## Point defects in crystals that contain phosphorus: distance to the site's neighbours and change in volume per atom

The table lists the distance to the site's neighbours and change in volume per atom of 9 point defects in crystals that contain phosphorus, all calculated with PBE in Quantum ESPRESSO 7.5.

| crystal | crystal structure | defect | mean distance to neighbours (Å) | change in volume (%) |
|---|---|---|---|---|
| Ga4SbAsP2 | P3m1 | 25% Hg | 2.568 | 4.4 |
| AlGa2SbP2 | P3m1 | Sn-doped, cell of 24 atoms | 2.595 | 2.6 |
| TaNbP2 | Imm2 | 16.7% Ge | 2.624 | 2.1 |
| AlGa5Sb3P3 | P3m1 | 20% Ge | 2.534 | 1.3 |
| InBPN | R3m | 14.3% S | 2.212 | 1.1 |
| GaBP2 | P-4m2 | 12.5% Cd | 2.441 | 1.0 |
| NbP | I4_1md | Se-doped, −2% biaxial strain in the (001) plane, cell of 36 atoms | 2.571 | 0.2 |
| GaAlP2 | Cm | 25% Zn | 2.373 | -0.3 |
| Ga5As2PN2 | Cm | 20% Si | 1.768 | -0.8 |

TaNbP2 with 16.7% Ge reaches the largest distance to the site's neighbours in the table (2.624 Å), while Ga5As2PN2 with 20% Si has the smallest (1.768 Å). As the distance to the site's neighbours grows, the change in volume per atom tends to grow with it, though not in every case. TaNbP2 with 16.7% Ge and Ga4SbAsP2 with 25% Hg go against this tendency. TaNbP2 with 16.7% Ge has the larger distance to the site's neighbours (2.624 Å against 2.568 Å), yet its change in volume per atom, 2.1 %, is smaller than that of Ga4SbAsP2 with 25% Hg, 4.4 %. A further exception is Se-doped NbP: its distance to the site's neighbours of 2.571 Å is larger than the 2.534 Å of AlGa5Sb3P3 with 20% Ge, yet its change in volume per atom (0.2 %) is smaller than that of AlGa5Sb3P3 with 20% Ge (1.3 %).